A comparison of elastic constant C33, mean nearest-neighbour distance and formation energy among crystals of space group P-3m1

The entries of the following table give the elastic constant C33, mean nearest-neighbour distance and formation energy of 9 crystals of space group P-3m1, as computed with PET-OMat-S in UPET.

\begin{tabular}{lrrr}
\hline
crystal & C33 (GPa) & mean nearest-neighbour distance (Å) & formation energy (eV/atom) \\
\hline
NaLiIn2Te2 & 60 & 3.2534 & -0.3901 \\
CeAg2As2 & 112 & 2.7387 & -0.6107 \\
NiPtTe2 & 165 & 2.7107 & -0.2156 \\
Hf2V & 190 & 2.8221 & 0.1790 \\
CoPt2Si6 & 216 & 2.3863 & -0.4383 \\
Al2Co & 273 & 2.4593 & -0.2198 \\
CoCu & 292 & 2.4596 & 0.0644 \\
Ta5VC4 & 423 & 2.1530 & -0.3699 \\
Ta2VC3 & 509 & 2.1757 & -0.5645 \\
\hline
\end{tabular}

No clear relation between the mean nearest-neighbour distance and the formation energy is apparent in this table. Although the mean nearest-neighbour distance of CeAg2As2 (2.7387 Å) is close to that of NiPtTe2 (2.7107 Å), the formation energy is −0.6107 eV/atom for the one and −0.2156 eV/atom for the other. Of the crystals listed, Hf2V has the highest formation energy (0.1790 eV/atom), while the lowest formation energy belongs to CeAg2As2 (−0.6107 eV/atom).